The following table gives calculated values for 8 crystals of three elements. The elastic constant C13, density and elastic constant C33 were computed with PBEsol, and all runs were performed with the unnamed code.

| crystal | structure | C13 (GPa) | density (g/cm³) | C33 (GPa) |
|---|---|---|---|---|
| InCuAg2 | I-4m2 | 107.5 | 10.0 | 126.35 |
| MoSiSn | P3_212 | 109.5 | 8.3 | 339.06 |
| YCdPd | P-62m | 84.5 | 8.1 | 96.68 |
| TaNb3P4 | R-3m | 156.5 | 7.7 | 251.68 |
| InAuTe2 | I-42d | 44.2 | 7.2 | 62.60 |
| In7Sb3As4 | R3m | 29.1 | 5.6 | 89.63 |
| Al3SbAs2 | P3m1 | 34.4 | 3.9 | 127.09 |
| AlInP2 | P-4m2 | 59.6 | 3.7 | 107.30 |

Where the elastic constant C13 is higher, the density is usually higher too. The comparison of TaNb3P4 with InCuAg2 runs against this tendency. Although the elastic constant C13 of TaNb3P4 is higher, at 156.5 GPa compared with 107.5 GPa, its density of 7.7 g/cm³ is lower than the 10.0 g/cm³ of InCuAg2. The highest density in the table belongs to InCuAg2 (10.0 g/cm³), the lowest to AlInP2 (3.7 g/cm³).